Results for point defects in crystals that contain selenium: change in volume per atom and distance to the site's neighbours

For 12 point defects in crystals that contain selenium, the change in volume per atom and distance to the site's neighbours were calculated with rev-vdW-DF2 using VASP 6.6.1 and are given below.

```
crystal      crystal structure                                              defect  change in volume (%)  mean distance to neighbours (Å)
MoTeSe                   P-6m2     25% P, −2.4% biaxial strain in the (0001) plane                 -2.03                            2.409
TaWSe4                   P-6m2  6.25% As, +0.5% biaxial strain in the (0001) plane                 -1.97                            2.558
HfTaSe4                  P-3m1                           P-doped, cell of 24 atoms                 -1.46                            2.531
MoSe2                 P6_3/mmc                          Re-doped, cell of 24 atoms                 -1.08                            2.531
HfTiSe2S2                 P2/m                          Al-doped, cell of 24 atoms                 -0.32                            2.499
WMoTe3Se                    Pm                                            16.7% Bi                 -0.03                            2.902
NbW3SeS7                  P3m1                           I-doped, cell of 48 atoms                  1.01                            2.809
PbSe                      Cmcm                          Bi-doped, cell of 24 atoms                  1.68                            3.224
ZrPt2Te3Se3                 Cm                                            16.7% In                  1.72                            2.867
Pt2SnSe6                 P-3m1                                              25% In                  1.83                            2.751
Pb4Se3S                   Pmm2                                             16.7% I                  3.82                            3.225
Pt2TeSeS2                 P3m1                                              25% Ga                  4.82                            2.689
```

In most cases, the distance to the site's neighbours is larger where the change in volume per atom is larger. Pt2TeSeS2 with 25% Ga departs from this trend: its change in volume per atom of 4.82 % exceeds the -0.03 % of WMoTe3Se with 16.7% Bi, yet its distance to the site's neighbours of 2.689 Å is smaller than the 2.902 Å of WMoTe3Se with 16.7% Bi. The distance to the site's neighbours spans from 2.409 Å for MoTeSe with 25% P to 3.225 Å for Pb4Se3S with 16.7% I.